## Computed minimum direct gap and ionisation energy for films that contain nitrogen

Listed here are 10 films that contain nitrogen with their minimum direct gap and ionisation energy, calculated with PBEsol in SIESTA 5.4.2. The structures used here had been relaxed with PBE.

```
crystal,crystal structure,film,minimum direct gap (eV),ionisation energy (eV)
AlIn2As2N(100),Imm2,7.7 Å,0.17,4.758
InBPN(11-20),R3m,8.5 Å,0.18,4.725
AlGaAsN(11-20),P3m1,7.2 Å,0.51,5.014
In4P3N(11-20),R3m,6.1 Å,0.68,4.961
YAl2InN4(11-20),P3m1,5.1 Å,0.83,4.096
HgSnPN(11-20),P3m1,7.9 Å,0.86,5.037
ScAlN2(110),P4/mmm,4.3 Å,1.16,3.557
ZnSiN2(11-20),P3m1,4.6 Å,1.19,5.656
YSc2AlN4(010),C2/m,6.4 Å,1.22,2.946
Ga3AlN4(11-20),P3m1,6.4 Å,1.99,5.853
```

- Of all entries, Ga3AlN4(11-20) has the largest minimum direct gap (1.99 eV). AlIn2As2N(100) has the smallest (0.17 eV).
- In this set, the minimum direct gap does not follow the ionisation energy in any clear way.
- Averaged over the 4 crystals that contain indium, the minimum direct gap is 0.47 eV. The other crystals average 1.16 eV.